Table entries give the mean nearest-neighbour distance, density and Fermi velocity for 8 crystals of three elements. These values come from PBEsol calculations carried out in VASP 6.6.1.

```
crystal,mean nearest-neighbour distance (Å),density (g/cm³),mean Fermi velocity (×10⁵ m/s)
CrMoC2 (R-3m),2.08,7.660,3.591
ScNbO2 (R-3m),2.17,6.605,5.764
GaCuTe2 (R3m),2.55,5.982,4.294
TaGe2Pb (P-4m2),2.58,7.820,4.737
VAlOs2 (Heusler),2.59,14.241,3.729
TaAlPt2 (P4/mmm),2.68,16.491,4.576
LaMnCu2 (P4/mmm),2.69,7.831,4.171
Cu2AuSn (P4/mmm),2.76,11.932,10.489
```

In general, the mean nearest-neighbour distance rises with the density, though not in every case. CrMoC2 and GaCuTe2 run against this tendency. CrMoC2 has the higher density (7.660 g/cm³ against 5.982 g/cm³), yet its mean nearest-neighbour distance is smaller (2.08 Å against 2.55 Å). The mean nearest-neighbour distance ranges from 2.08 Å for CrMoC2 to 2.76 Å for Cu2AuSn.